## Calculated values: minimum direct gaps of crystals that contain lutetium

Below are 13 crystals that contain lutetium with their minimum direct gaps. The values come from calculations with HSE06, run in VASP 6.6.1. The structures were not relaxed with the method used here. They were relaxed with PBEsol first. The mean atomic mass is fixed by the formula. It is not an output of the calculations.

\begin{tabular}{lrr}
\hline
crystal & minimum direct gap (eV) & mean atomic mass (u) \\
\hline
LuScF6 (P2/m) & 8.05 & 42 \\
LuYO3 (R32) & 6.07 & 62 \\
LaLuO3 (R-3c) & 5.74 & 72 \\
LuScAl2O6 (Imm2) & 5.63 & 37 \\
LuSc2AlO6 (P-6m2) & 5.31 & 39 \\
Lu2YScO6 (R32) & 5.10 & 58 \\
La2LuScO6 (Pm) & 5.08 & 59 \\
Ba2LuTaO6 (Fm-3m) & 5.03 & 73 \\
LaLuO3 (P6\_3/mmc) & 4.89 & 72 \\
LuTaO4 (Cmmm) & 4.26 & 70 \\
RbLuS2 (R-3m) & 4.12 & 81 \\
KLuTe2 (R-3m) & 3.07 & 117 \\
Lu3InN4 (P4/mmm) & 1.54 & 87 \\
\hline
\end{tabular}

In general, the higher the mean atomic mass, the smaller the minimum direct gap. An exception is LaLuO3 (R-3c). It has a higher mean atomic mass than La2LuScO6 (72 u and 59 u), yet a larger minimum direct gap (5.74 eV and 5.08 eV). LuYO3 and LuSc2AlO6 likewise do not follow the tendency. With 62 u, the mean atomic mass of LuYO3 is higher than the 39 u of LuSc2AlO6. Its minimum direct gap of 6.07 eV is nonetheless larger than 5.31 eV. The 5 crystals that contain scandium have a mean minimum direct gap of 5.83 eV. The rest average 4.34 eV. At 8.05 eV, the minimum direct gap of LuScF6 is the largest here. The minimum direct gap of Lu3InN4, 1.54 eV, is the smallest.